Crystals of space group Fm-3m that contain oxygen: computed volume per atom, bulk modulus, Poisson's ratio and transverse speed of sound

Below are 8 crystals of space group Fm-3m that contain oxygen with their volume per atom, bulk modulus, Poisson's ratio and transverse speed of sound. The values were calculated with PET-OMat-S, using UPET 0.3.1.

```
crystal    volume per atom (Å³)  bulk modulus (GPa)  Poisson's ratio  transverse speed of sound (km/s)
KBaTi2O6                  12.83               148.2             0.24                              4.39
K2WSnO6                   13.23               153.6             0.24                              4.03
RbLaV2O6                  12.10               167.6             0.30                              3.63
Ti2SnPbO6                 12.42               168.9             0.28                              3.53
Ba2LuNbO6                 15.13               139.2             0.24                              3.50
MnZn6O8                   10.71               146.3             0.33                              3.06
Ba2LaNbO6                 16.92               120.0             0.34                              2.72
SrRu2PbO6                 12.62               156.8             0.34                              2.70
```

The transverse speed of sound and the Poisson's ratio mostly run opposite: where the transverse speed of sound is higher, the Poisson's ratio tends to be lower. Compare RbLaV2O6 with Ba2LuNbO6: transverse speed of sound 3.63 km/s against 3.50 km/s, Poisson's ratio 0.30 against 0.24. The transverse speed of sound of RbLaV2O6 is higher, and still its Poisson's ratio is higher.